### Calculated elastic constant C33, maximum zone-centre phonon frequency without LO shift and shear modulus of crystals that contain indium

The elastic constant C33, maximum zone-centre phonon frequency without LO shift and shear modulus of 13 crystals that contain indium were calculated with UPET at the PET-MAD-S 1.6+D3(BJ) level and are collected in the table.

| crystal | C33 (GPa) | max. phonon at Γ, no LO shift (cm⁻¹) | shear modulus (GPa) |
|---|---|---|---|
| In2TeSe (R3m) | 37.19 | 217.56 | 14 |
| In2SeS (P6_3mc) | 43.67 | 282.72 | 16 |
| GaInSeS (P-6m2) | 38.11 | 327.27 | 18 |
| ScInN2 (R3m) | 237.54 | 585.23 | 48 |
| ScInS2 (R-3m) | 110.57 | 312.20 | 29 |
| InSb (wurtzite) | 88.76 | 179.44 | 20 |
| InBAsN (P-6m2) | 27.03 | 731.17 | 34 |
| InSe (P-6m2) | 39.00 | 233.27 | 15 |
| ScAl2InN4 (R3m) | 524.61 | 755.38 | 151 |
| GaInSe2 (P-3m1) | 41.70 | 269.15 | 17 |
| ZnAlInS4 (I-4) | 72.01 | 448.93 | 26 |
| YAlInN3 (P3m1) | 408.61 | 673.40 | 105 |
| GaInAsN (P3m1) | 175.90 | 646.19 | 40 |

At the top end, ScAl2InN4 reaches a shear modulus of 151 GPa, and at the bottom end In2TeSe has 14 GPa. On the whole, the shear modulus is higher where the maximum zone-centre phonon frequency without LO shift is higher. One exception is In2SeS, whose maximum zone-centre phonon frequency without LO shift of 282.72 cm⁻¹ is higher than the 179.44 cm⁻¹ of InSb, whilst its shear modulus, 16 GPa, is lower than 20 GPa.